For 9 crystals of space group C2/m, the density of states near the Fermi level, density and volume per atom given here were obtained from calculations with LDA, performed in VASP 6.6.1. The column for mean atomic mass is derived from the composition of each crystal rather than from the calculations.

```
crystal	DOS within 0.2 eV of the Fermi level (states/eV per atom)	mean atomic mass (u)	density (g/cm³)	volume per atom (Å³)
ZrTi3N4	0.391	36	6.18	9.77
Co3Pd4	1.060	86	11.33	12.61
TiNbAl6	0.327	38	4.11	15.29
HfTi2	1.104	91	8.58	17.69
Al5Tl2	0.382	78	6.39	20.19
CoGeTe2	0.683	97	7.95	20.20
RbYAl8	0.276	39	3.11	20.82
RbKRe4As4	0.508	117	9.12	21.28
Ge3Pb	0.135	106	6.62	26.66
```

In general, the volume per atom tends to be larger where the mean atomic mass is higher. A counterexample is provided by HfTi2 and RbYAl8. With a mean atomic mass of 91 u, HfTi2 exceeds the 39 u of RbYAl8 in this respect, yet its volume per atom is smaller: 17.69 Å³, as opposed to 20.82 Å³ for RbYAl8. The 3 crystals that contain titanium have a mean volume per atom of 14.25 Å³, while the remaining crystals have a mean of 20.29 Å³. The volume per atom ranges from 9.77 Å³ for ZrTi3N4 to 26.66 Å³ for Ge3Pb.